Computed values of net spin moment per atom and band gap on the k-point mesh for crystals that contain cobalt

Calculations with PBE+U in VASP 6.6.1 were carried out for 8 crystals that contain cobalt, and the resulting net spin moment per atom and band gap on the k-point mesh are tabulated below. Zero stands for any gap under 0.1 eV. The mean atomic mass is included for reference. It is fixed by the formula and does not come from the calculations.

| crystal | structure | net moment per atom (μB) | mean atomic mass (u) | gap on the k-point mesh (eV) |
|---|---|---|---|---|
| CaCoF4 | C2/c | 0.00 | 29 | 3.6 |
| CaMnCoO4 | Pnma | 0.00 | 31 | 0.6 |
| CrCo5O8 | R-3m | 0.00 | 34 | 1.9 |
| KCo2SnF9 | C2/c | 0.00 | 34 | 1.1 |
| Co2NiO4 | Imma | 0.57 | 34 | 0.0 |
| TlCo5F12 | Cmmm | 0.14 | 40 | 0.0 |
| CsHfCoF7 | Cmcm | 0.30 | 50 | 3.2 |
| RbCoW2O8 | C2/m | 0.33 | 53 | 1.3 |

The net spin moment per atom and the mean atomic mass are seen to rise together in most cases, so that crystals with a larger net spin moment per atom tend to show a higher mean atomic mass. The trend does not hold for Co2NiO4 and TlCo5F12: although Co2NiO4 has the larger net spin moment per atom of the two (0.57 μB against 0.14 μB), its mean atomic mass of 34 u is lower than the 40 u of TlCo5F12.